# Crystals of four elements: net spin moment per atom, degree of spin polarisation near the Fermi level and density of states near the Fermi level

Below are 9 crystals of four elements with their net spin moment per atom, degree of spin polarisation near the Fermi level and density of states near the Fermi level, all calculated with BLYP using Quantum ESPRESSO 7.5. A separate method, PBEsol, was used to relax the structures first.

| crystal | structure | net moment per atom (μB) | degree of spin polarisation (%) | DOS within 0.2 eV of the Fermi level (states/eV per atom) |
|---|---|---|---|---|
| Al3CoNiRh | P4mm | 0.073 | 11.1 | 0.45 |
| MnFe3NiPt | Pm | 1.551 | 13.5 | 1.22 |
| Cs2HfTiBr6 | P-3m1 | 0.196 | 16.7 | 0.30 |
| MnBiSeS | P3m1 | 0.743 | 26.4 | 0.75 |
| Fe3NiCuPt | Pm | 1.462 | 57.4 | 0.86 |
| FeCoCuPd | Pmmm | 1.223 | 63.5 | 0.81 |
| Mg2Fe3Co3C2 | P4mm | 0.509 | 70.1 | 0.68 |
| Ba2TaRuO6 | Fm-3m | 0.099 | 85.2 | 0.35 |
| Cs2HfVBr6 | P-3m1 | 0.100 | 94.4 | 0.36 |

As a tendency, the net spin moment per atom is larger where the density of states near the Fermi level is higher. The tendency does not hold for Al3CoNiRh against Cs2HfTiBr6. With a density of states near the Fermi level of 0.45 states/eV per atom against 0.30 states/eV per atom, Al3CoNiRh still has a net spin moment per atom of 0.073 μB, which is smaller than the 0.196 μB of Cs2HfTiBr6. At 1.22 states/eV per atom, the density of states near the Fermi level of MnFe3NiPt is the highest. At 0.30 states/eV per atom, that of Cs2HfTiBr6 is the lowest. The 4 crystals that contain iron have a mean density of states near the Fermi level of 0.89 states/eV per atom, the others one of 0.44 states/eV per atom.